Calculated band gap and mean nearest-neighbour distance for sheets that contain iodine

This page lists the band gap and mean nearest-neighbour distance of 9 sheets that contain iodine. I calculated all values with PBEsol in GPAW 26.7.0.

| crystal | band gap (eV) | mean nearest-neighbour distance (Å) |
|---|---|---|
| Y4C4IBr3 | 0.0 | 2.183 |
| TiIN | 0.0 | 2.269 |
| Rh3IrAs4I4 | 0.0 | 2.536 |
| TaSeSI2 | 1.3 | 2.538 |
| RhAsI | 0.0 | 2.538 |
| Sr2CuI2O2 | 0.0 | 2.547 |
| Zr2Hf2P4ICl3 | 1.1 | 2.574 |
| Zr2Hf2P4I3Cl | 1.1 | 2.632 |
| Ge4I5Br3 | 1.9 | 2.860 |

I see a general tendency for a larger band gap to go with a larger mean nearest-neighbour distance. One case against the trend: for TaSeSI2 the band gap is 1.3 eV and the mean nearest-neighbour distance is 2.538 Å, for Sr2CuI2O2 the band gap is 0.0 eV and the mean nearest-neighbour distance is 2.547 Å. The larger band gap here comes with the smaller mean nearest-neighbour distance. Mean nearest-neighbour distance ranges from 2.183 Å for Y4C4IBr3 up to 2.860 Å for Ge4I5Br3.